Computed volume per atom, formation energy and band gap of crystals of space group Cm

All values in this table were calculated with PBEsol, using VASP 6.6.1. It covers the volume per atom, formation energy and band gap of 12 crystals of space group Cm.

```
crystal,volume per atom (Å³),formation energy (eV/atom),band gap (eV)
HfVSiGe,15.392,-0.3413,0.0
AlGa2InSbAs3,25.623,-0.2139,0.0
Sc4TiPN4,12.123,-1.8062,0.0
GaInSbAs,28.465,-0.1340,0.0
GaSb11,28.581,0.0284,0.0
Ni3Sn2BiSb,18.354,-0.1962,0.0
TaMoSi2Ge2,14.611,-0.3853,0.0
MgCd4HgS6,24.537,-0.6762,1.0
Sc2AlN3,12.206,-1.6736,1.3
Be6Te5S,20.619,-0.4361,1.7
LaSc3Bi2O9,13.488,-2.7114,2.3
LaLu5Al2O12,12.704,-3.4706,3.9
```

- GaSb11 came out with the largest volume per atom, 28.581 Å³. At the other end, Sc4TiPN4 gave 12.123 Å³.
- A higher formation energy mostly went together with a larger volume per atom.
- Against the tendency, HfVSiGe shows a higher formation energy than MgCd4HgS6 (-0.3413 eV/atom vs. -0.6762 eV/atom), while its volume per atom is smaller (15.392 Å³ vs. 24.537 Å³).
- A mean volume per atom of 27.556 Å³ was found for the 3 crystals that contain gallium, compared with 16.004 Å³ for the remainder.